## Calculated density and mean nearest-neighbour distance for crystals of four elements

For 7 crystals of four elements, the density and mean nearest-neighbour distance were computed at the LDA+U level with GPAW 26.7.0. The table gives the results. The mean atomic mass listed here is derived from the formula rather than calculated.

| crystal | structure | density (g/cm³) | mean nearest-neighbour distance (Å) | mean atomic mass (u) |
|---|---|---|---|---|
| ScGaCu2O4 | P-3m1 | 5.542 | 1.867 | 38.2 |
| ScGaCu2O4 | P-6m2 | 5.542 | 1.868 | 38.2 |
| Ba2ZnWO6 | Fm-3m | 8.041 | 2.112 | 62.0 |
| GaInCu2O4 | P-3m1 | 6.523 | 1.883 | 47.0 |
| Ba2NiWO6 | Fm-3m | 8.097 | 2.107 | 61.3 |
| AlGaCu2O4 | P-3m1 | 5.819 | 1.858 | 36.0 |
| Y2VPO8 | I-4m2 | 4.424 | 1.727 | 32.3 |

The table shows a tendency for the mean nearest-neighbour distance to rise along with the mean atomic mass. The mean nearest-neighbour distance is largest for Ba2ZnWO6 at 2.112 Å and smallest for Y2VPO8 at 1.727 Å.